## Crystals that contain scandium and their minimum direct gaps

The minimum direct gaps given here for 9 crystals that contain scandium are calculated values, obtained with G0W0@PBE in VASP. Before the present calculations, all structures had been relaxed using PBEsol. The mean atomic mass listed in the table is obtained from the formula alone.

| crystal | structure | minimum direct gap (eV) | mean atomic mass (u) |
|---|---|---|---|
| ScBiO3 | P3m1 | 1.924 | 60.4 |
| ScAlAs2 | P3m1 | 2.463 | 55.4 |
| LaScO3 | cubic perovskite | 3.826 | 46.4 |
| ScInO3 | R-3 | 4.547 | 41.6 |
| Sc3InN4 | Pmmm | 1.549 | 38.2 |
| ScAl2InN4 | P4mm | 2.063 | 33.7 |
| ScAlP2 | P3m1 | 2.741 | 33.5 |
| ScAlGa2N4 | Pm | 3.926 | 33.4 |
| Sc5GaN6 | P2/m | 1.188 | 31.5 |

- Among the crystals listed, ScInO3 has the largest minimum direct gap, at 4.547 eV, and Sc5GaN6 the smallest, at 1.188 eV.
- The minimum direct gap shows no clear dependence on the mean atomic mass among these crystals.
- ScAl2InN4 and ScAlGa2N4 are nearly alike in mean atomic mass (33.7 u and 33.4 u) yet differ clearly in minimum direct gap (2.063 eV and 3.926 eV).
- A mean minimum direct gap of 3.432 eV is found for the 3 crystals that contain oxygen. The others average 2.322 eV.